## Crystals that contain cadmium and their volume per atom and density

We use MACE with MACE-MPA-0 to calculate the volume per atom and density of 15 crystals that contain cadmium. The table shows the results. Unlike the other columns, the mean atomic mass is not a calculated result but follows from the formula.

```
crystal       structure  volume per atom (Å³)  mean atomic mass (u)  density (g/cm³)
ZnCdC2O6            R-3                  10.9                    30             4.54
V2CdO6            Fm-3m                  11.8                    34             4.83
Tl2CdSe2O6         R-3m                  17.9                    70             6.53
Mg2CdP2           P-4m2                  20.0                    45             3.71
Cd4TeSeS2          C2/m                  23.5                    90             6.35
CdSe          NiAs type                  23.9                    96             6.65
Zn2Cd2SeS3         P3m1                  24.0                    66             4.58
Cd4CuAuSn4           C2                  24.2                   118             8.12
Mn2CdSe2S          Imm2                  26.4                    69             4.33
CdCu2SiTe3Se         Cm                  27.5                    91             5.50
BeCd4Te3Se2          Cm                  30.8                   100             5.38
Cd2TeS            P-4m2                  31.1                    96             5.14
BeCdHgTe3          P3m1                  32.0                   117             6.09
CsNaCd8Bi6         Pmmm                  33.0                   144             7.26
ZnCdHgTe3            Cm                  34.4                   127             6.13
```

At 8.12 g/cm³, the density of Cd4CuAuSn4 is the highest density in the table. The lowest density belongs to Mg2CdP2, with 3.71 g/cm³. Most crystals follow one pattern here: the higher the mean atomic mass, the higher the density. Compared with Tl2CdSe2O6, BeCd4Te3Se2 goes against the trend. It has a higher mean atomic mass, 100 u instead of 70 u, and still its density of 5.38 g/cm³ is lower than the 6.53 g/cm³ of Tl2CdSe2O6. Although its atoms are heavier, BeCd4Te3Se2 is less dense than Tl2CdSe2O6 because each atom occupies more space (30.8 Å³ compared with 17.9 Å³). Density equals mean atomic mass over volume per atom, so this difference decides the result. With a mean atomic mass of 118 u for Cd4CuAuSn4 and 117 u for BeCdHgTe3, the two crystals are almost equal in this respect, yet the density is 8.12 g/cm³ for Cd4CuAuSn4 and 6.09 g/cm³ for BeCdHgTe3.